### Maximum atomic spin moment, band gap and volume per atom for a set of crystals that contain oxygen

The maximum atomic spin moment, band gap and volume per atom were calculated for 11 crystals that contain oxygen. The method is PBEsol. The program is the unnamed code. The column for mean atomic mass follows directly from each formula.

```
crystal	max. spin moment of an atom (μB)	band gap (eV)	mean atomic mass (u)	volume per atom (Å³)
TaCrO4 (I4_1md)	2.307	0.9	49.5	10.73
Ca2LaRuO6 (R-3)	1.504	0.3	41.6	13.79
TiGaO3 (R3c)	0.653	0.0	33.1	10.18
Ti2NbVO8 (Pmmm)	1.006	0.0	30.6	10.57
Ti5V3O16 (P1)	0.914	0.0	27.0	10.37
LuMoO4 (Cmmm)	0.590	0.0	55.8	12.39
Sr2FeTeO6 (I4/m)	3.435	0.0	45.5	12.66
Ba2VCoO6 (Pmm2)	2.192	0.0	48.1	12.26
NiCuO4 (Imma)	0.259	0.0	31.0	10.61
Ba2TiRuO6 (P4/mmm)	0.172	0.0	52.0	12.46
MgFeO2 (R-3m)	3.390	0.0	28.0	9.41
```

- The volume per atom and the mean atomic mass tend to rise together. A larger volume per atom mostly goes with a higher mean atomic mass.
- One exception is Ca2LaRuO6. It has a larger volume per atom than TaCrO4 (13.79 Å³ against 10.73 Å³), but a lower mean atomic mass (41.6 u against 49.5 u).
- Compare TaCrO4 (volume per atom 10.73 Å³) with NiCuO4 (volume per atom 10.61 Å³). The volume per atom is nearly the same. The mean atomic mass is not: 49.5 u against 31.0 u.
- The largest value of the volume per atom is 13.79 Å³, for Ca2LaRuO6. The smallest is 9.41 Å³, for MgFeO2.